Mean nearest-neighbour distance and ionisation energy of films that contain cadmium

The table lists the mean nearest-neighbour distance and ionisation energy of 17 films that contain cadmium, calculated with PBEsol in the unnamed plane-wave code.

\begin{tabular}{lrrrr}
\hline
crystal & crystal structure & film & mean nearest-neighbour distance (Å) & ionisation energy (eV) \\
\hline
CdHg4Te4Se(11-20) & R3m & 9.1 Å & 2.7148 & 5.027 \\
Zn2CdHg2Te5(010) & Imm2 & 4.5 Å & 2.6503 & 5.069 \\
Zn2CdTe3(100) & I-4m2 & 8.8 Å & 2.6242 & 5.181 \\
CdTe(110) & zinc blende & 11.5 Å & 2.7737 & 5.244 \\
Zn4CdTe4Se(100) & Imm2 & 6.4 Å & 2.5351 & 5.315 \\
Mg2Zn2CdTe5(010) & Imm2 & 6.7 Å & 2.6760 & 5.365 \\
ZnCd2HgO4(11-20) & P3m1 & 3.5 Å & 2.0129 & 5.501 \\
CdHg4S5(11-20) & R3m & 6.2 Å & 2.4787 & 5.576 \\
CdSiN2(010) & Pna2\_1 & 6.7 Å & 1.8157 & 5.727 \\
ZnCdO2(11-20) & P3m1 & 8.4 Å & 1.9756 & 5.761 \\
Zn2Cd2SeS3(11-20) & R3m & 10.0 Å & 2.3752 & 5.856 \\
Mg2ZnCdSe4(100) & I-42m & 14.8 Å & 2.4574 & 5.941 \\
Mg3Zn2CdO6(10-10) & P31m & 5.0 Å & 1.9155 & 5.965 \\
MgZn2CdS4(11-20) & P3m1 & 7.8 Å & 2.3150 & 6.147 \\
MgCdS2(11-20) & P3m1 & 8.1 Å & 2.4173 & 6.363 \\
CdBiBrO2(010) & P2\_1/m & 4.2 Å & 2.2046 & 6.681 \\
CdF2(110) & fluorite & 9.5 Å & 2.2870 & 7.327 \\
\hline
\end{tabular}

On the whole, the crystals whose mean nearest-neighbour distance is larger are those whose ionisation energy is lower. MgCdS2(11-20) and CdSiN2(010) go against this tendency. The mean nearest-neighbour distance of MgCdS2(11-20) is larger (2.4173 Å against 1.8157 Å), while its ionisation energy is higher: 6.363 eV against 5.727 eV. Mg2ZnCdSe4(100) and ZnCd2HgO4(11-20) also go against the trend. Mg2ZnCdSe4(100) has the larger mean nearest-neighbour distance of the two, 2.4574 Å against 2.0129 Å, and still its ionisation energy is higher, with 5.941 eV for Mg2ZnCdSe4(100) and 5.501 eV for ZnCd2HgO4(11-20). The ionisation energy ranges from 5.027 eV for CdHg4Te4Se(11-20) to 7.327 eV for CdF2(110).